# Table of band gaps for crystals of three elements

This table lists the band gaps of 9 crystals of three elements, calculated with PBEsol in PySCF 2.15.1. The crystal structures were relaxed with PBE+D3(BJ) before these calculations. The mean atomic mass is taken from the formula rather than from the calculations.

```
crystal	band gap (eV)	mean atomic mass (u)
ReMoTe4 (P-6m2)	0.00	132.09
W2SeS3 (P3m1)	0.76	90.47
W2SeS3 (Cm)	0.84	90.47
ReW3S8 (P-6m2)	0.00	82.85
Ru2Br5Cl (Amm2)	0.00	79.64
WMoS4 (P-6m2)	0.78	68.01
Ge2P2Te (P-3m1)	0.00	66.96
GaInS2 (R3m)	0.77	62.17
ZrSn3S8 (P2/m)	0.26	58.65
```

WMoS4 and Ge2P2Te nearly match in mean atomic mass (68.01 u and 66.96 u), while their values of band gap, 0.78 eV and 0.00 eV, are clearly apart. In this table, the mean atomic mass and the band gap don't seem to be related in any clear way. The mean band gap is 0.57 eV across the 6 crystals that contain sulfur, compared with 0.00 eV across the others. Band gaps from PBEsol tend to be smaller than those found by measurement.